**Calculated work function and density of states near the Fermi level of films with (10-10) faces**

We look at 9 films with (10-10) faces. The table gives their work function and density of states near the Fermi level. The values were calculated in SIESTA with AM05. The atomic positions and cells had already been relaxed with PBE.

| crystal | crystal structure | film | work function (eV) | DOS within 0.2 eV of the Fermi level (states/eV per atom) |
|---|---|---|---|---|
| FePd(10-10) | R-3m | 6.3 Å | 4.573 | 0.87 |
| NbReSi(10-10) | P-62m | 17.9 Å | 4.191 | 0.56 |
| TaN(10-10) | P-62m | 16.6 Å | 3.901 | 0.25 |
| MgIn5(10-10) | P-62m | 10.1 Å | 3.758 | 0.47 |
| Li2Ga4PtRh(10-10) | R-3m | 3.8 Å | 3.414 | 0.55 |
| HfN(10-10) | NiAs type | 10.9 Å | 3.072 | 0.38 |
| TiTaB2(10-10) | R-3m | 3.7 Å | 2.964 | 0.64 |
| YRe2(10-10) | P6_3/mmc | 9.4 Å | 2.461 | 0.63 |
| Ti2CN(10-10) | P-3m1 | 7.8 Å | 2.358 | 0.64 |

In this table, knowing the density of states near the Fermi level does not tell us much about the work function.